# Calculated distance to the site's neighbours, change in volume per atom and density of states near the Fermi level of point defects in crystals that contain nitrogen

Using VASP 6.6.1, we computed the distance to the site's neighbours, change in volume per atom and density of states near the Fermi level of 8 point defects in crystals that contain nitrogen at the PBE level. The results are listed in the table.

```
crystal     crystal structure                                             defect  mean distance to neighbours (Å)  change in volume (%)  DOS within 0.4 eV of the Fermi level (states/eV per atom)
CaN2                   I4/mmm                          P-doped, cell of 24 atoms                             1.61                  4.66                                                        0.5
ZrHf2Ti2N5               Imm2                                              10% C                             2.18                  0.71                                                        0.4
Zr4NbN5                  C2/m                                              20% O                             2.37                  0.55                                                        0.4
Ti2CN                  P4/mmm                                              10% O                             2.23                  0.23                                                        0.3
NbN                      Amm2  25% Ta, −1.2% biaxial strain in the (10-10) plane                             2.21                 -0.04                                                        0.1
AlGaAsN                  P3m1                         Ge-doped, cell of 36 atoms                             2.42                 -0.32                                                        0.2
TaMoN                  P4/nmm                                            12.5% W                             2.21                 -0.43                                                        0.3
Ga2AsN                   P3m1                                              25% C                             2.05                 -1.08                                                        0.1
```

For the majority of entries, a crystal whose change in volume per atom is larger than that of another also has a higher density of states near the Fermi level. For NbN with 25% Ta and TaMoN with 12.5% W the trend is reversed: NbN with 25% Ta has the larger change in volume per atom of the two (-0.04 % against -0.43 %), while its density of states near the Fermi level is lower (0.1 states/eV per atom against 0.3 states/eV per atom).